## Mean nearest-neighbour distances in crystals that contain lead

Here we compare mean nearest-neighbour distances for 15 crystals that contain lead. The values come from calculations with rev-vdW-DF2, run in CP2K. One column is different. The mean atomic mass comes from the formula, not from the calculations.

```
crystal             mean nearest-neighbour distance (Å)  mean atomic mass (u)
PbTiO3 (P4mm)                                      2.02                  60.6
ZrTiPb2O6 (P4mm)                                   2.06                  64.9
Si3SnPbC3 (P3m1)                                   2.08                  55.8
Si3Ge2Pb3C4 (P3m1)                                 2.15                  74.9
Ge2Pb5C5 (P3m1)                                    2.41                 103.4
GePbP2 (R3m)                                       2.45                  85.4
Si6SnPb (P-42m)                                    2.47                  61.8
Ge7Pb3 (R3m)                                       2.62                 113.0
Nb3Pb (Pm-3n)                                      2.78                 121.5
PbSe (C2/m)                                        2.87                 143.1
PbS (P6_3/mmc)                                     2.92                 119.6
CaPbS2 (P4/mmm)                                    2.94                  77.8
Pb5Te4Se (I4/mmm)                                  3.23                 162.5
LaPbTe2 (P4/mmm)                                   3.27                 150.3
BaPb5 (P6/mmm)                                     3.41                 195.6
```

Compare the two ends. BaPb5 shows the largest mean nearest-neighbour distance, 3.41 Å. PbTiO3 shows the smallest mean nearest-neighbour distance, 2.02 Å. There is a tendency here. Crystals with a higher mean atomic mass mostly show a larger mean nearest-neighbour distance too.

One exception is Ge7Pb3 compared with CaPbS2. The mean atomic mass of Ge7Pb3 is higher (113.0 u against 77.8 u). Its mean nearest-neighbour distance, 2.62 Å, is still smaller than the 2.94 Å of CaPbS2. Another case goes against the trend. Compare Si3Ge2Pb3C4 with Si6SnPb. For mean atomic mass, Si3Ge2Pb3C4 leads with 74.9 u, while Si6SnPb has 61.8 u. For mean nearest-neighbour distance, the order does not follow: Si3Ge2Pb3C4 has 2.15 Å, Si6SnPb has 2.47 Å, so the value for Si3Ge2Pb3C4 is smaller.